## Band gaps for a set of crystals of three elements

Below are band gaps for 11 crystals of three elements, as obtained from calculations with r2SCAN in VASP. The geometries were taken from a previous relaxation with PBEsol. The column for mean atomic mass is computed from the formula alone.

| crystal | structure | mean atomic mass (u) | band gap (eV) |
|---|---|---|---|
| MnZnS2 | P-3m1 | 46 | 0.637 |
| MgZnF4 | Cmmm | 28 | 5.679 |
| CuAgSn | I4/mmm | 97 | 0.000 |
| Hf3TiO8 | Amm2 | 59 | 3.183 |
| Mg2CdO3 | C2/m | 35 | 2.624 |
| CaZnO2 | R3m | 34 | 2.021 |
| W5SiB2 | I4/mcm | 121 | 0.000 |
| Al5NiCu | R3m | 37 | 0.000 |
| LiSbTe2 | P-3m1 | 96 | 0.860 |
| Li2AgGe | Heusler | 49 | 0.000 |
| ZrSi3O8 | R3m | 25 | 5.040 |

The mean band gap is 3.217 eV among the 4 crystals that contain oxygen and 1.025 eV among the rest. Band gap and mean atomic mass tend to move in opposite directions here. Crystals with a larger band gap mostly show a lower mean atomic mass. The tendency does not hold for LiSbTe2 compared with Al5NiCu. With band gap values of 0.860 eV and 0.000 eV, their mean atomic masses are 96 u and 37 u, so the mean atomic mass of LiSbTe2 is higher. Likewise, Hf3TiO8 has a larger band gap than MnZnS2 (3.183 eV against 0.637 eV) and yet a mean atomic mass that is higher (59 u against 46 u).